### Crystals of three elements: maximum zone-centre phonon frequency without LO shift and minimum optical phonon frequency from calculations

For 8 crystals of three elements we calculated the maximum zone-centre phonon frequency without LO shift and minimum optical phonon frequency with Stillinger-Weber in LAMMPS 22 Jul 2025, and the table collects the results. The column with the mean atomic mass needs no calculation at all. You can read it off the formula.

```
crystal,structure,"max. phonon at Γ, no LO shift (cm⁻¹)",mean atomic mass (u),min. optical phonon at Γ (cm⁻¹)
Hg5Te2Se3,R3m,209.2,149.51,23.12
Cd7HgSe8,P3m1,258.9,101.20,24.21
Zn3HgTe4,P6_3mc,273.0,113.39,46.41
Zn4HgTe5,R3m,275.3,110.01,27.18
ZnCd2Se3,I-4m2,308.8,87.85,79.37
Zn5Te3Se2,Cm,314.7,86.76,69.87
Hg2SeS,P6_3mc,338.3,128.05,32.80
Cd7HgS8,Cm,379.5,77.75,81.53
```

If you sort by maximum zone-centre phonon frequency without LO shift, the minimum optical phonon frequency tends to climb along with it. It is a tendency, not a strict rule. One pair that breaks the pattern is Hg2SeS and ZnCd2Se3. The maximum zone-centre phonon frequency without LO shift of Hg2SeS is 338.3 cm⁻¹ and that of ZnCd2Se3 is 308.8 cm⁻¹, yet the minimum optical phonon frequency of Hg2SeS, 32.80 cm⁻¹, is lower than the 79.37 cm⁻¹ of ZnCd2Se3. Of all the crystals here, Cd7HgS8 has the highest minimum optical phonon frequency, at 81.53 cm⁻¹, and Hg5Te2Se3 has the lowest, at 23.12 cm⁻¹. If we split the table, the 3 crystals that contain cadmium average 61.70 cm⁻¹ in minimum optical phonon frequency, and the others average 39.88 cm⁻¹.